## Films that contain oxygen, calculated mean nearest-neighbour distance and surface energy

The table lists the mean nearest-neighbour distance and surface energy of 11 films that contain oxygen, calculated with MACE-MPA-0 in MACE 0.3.16.

| crystal | crystal structure | film | mean nearest-neighbour distance (Å) | surface energy (J/m²) |
|---|---|---|---|---|
| Mg2As2O7(110) | C2/m | 15.5 Å | 1.77 | 0.47 |
| Mg3Zn2O5(010) | Immm | 4.2 Å | 2.13 | 0.71 |
| SrCaTi2O6(100) | I-42m | 5.4 Å | 1.96 | 0.75 |
| MgSiO3(100) | C2/m | 5.2 Å | 1.78 | 0.81 |
| LaCO(010) | C2/m | 4.0 Å | 1.92 | 0.91 |
| La3LuO6(11-20) | P3m1 | 7.7 Å | 2.25 | 0.94 |
| InCuO2(10-10) | R-3m | 5.8 Å | 1.89 | 1.12 |
| In2O3(0001) | R-3c | 9.7 Å | 2.10 | 1.13 |
| Li3AlGa2O6(100) | C2/m | 12.6 Å | 1.90 | 1.75 |
| BeO(001) | P4_2/mnm | 10.8 Å | 1.59 | 1.94 |
| ZrO2(010) | P2_1/c | 13.1 Å | 2.07 | 2.11 |

Of the crystals listed, ZrO2(010) has the highest surface energy (2.11 J/m²) and Mg2As2O7(110) the lowest (0.47 J/m²). For these crystals, the surface energy and the mean nearest-neighbour distance appear unrelated. The mean surface energy is 0.66 J/m² for the 3 crystals that contain magnesium and 1.33 J/m² for the rest.